Below are the density of states near the Fermi level and net spin moment per atom of 10 crystals that contain manganese. All values come from WC calculations run in Elk. Structures used here come from an earlier relaxation with PBEsol.

```
crystal    structure  DOS within 0.2 eV of the Fermi level (states/eV per atom)  net moment per atom (μB)
MnAl2       fluorite                                                      0.827                      0.88
MnFe2Si      Heusler                                                      1.004                      0.75
MnS        NiAs type                                                      0.367                      0.00
MnZn3     Cu3Au type                                                      0.556                      0.58
BaMn2Pb2      I4/mmm                                                      0.412                      0.00
MnTe       NiAs type                                                      0.448                      0.00
MnNi2Si      Heusler                                                      0.698                      0.91
BaMn2Sn2      I4/mmm                                                      0.410                      0.00
MnCo       CsCl type                                                      0.894                      1.99
Ti3MnS6          R-3                                                      0.449                      0.29
```

At 1.004 states/eV per atom, the density of states near the Fermi level of MnFe2Si is the highest in the table. The lowest is that of MnS, at 0.367 states/eV per atom. The net spin moment per atom and the density of states near the Fermi level tend to rise together: a larger net spin moment per atom usually goes with a higher density of states near the Fermi level. The tendency does not hold for MnNi2Si and MnFe2Si. Although the net spin moment per atom of MnNi2Si, 0.91 μB, is larger than that of MnFe2Si, 0.75 μB, its density of states near the Fermi level of 0.698 states/eV per atom is lower than the 1.004 states/eV per atom of MnFe2Si.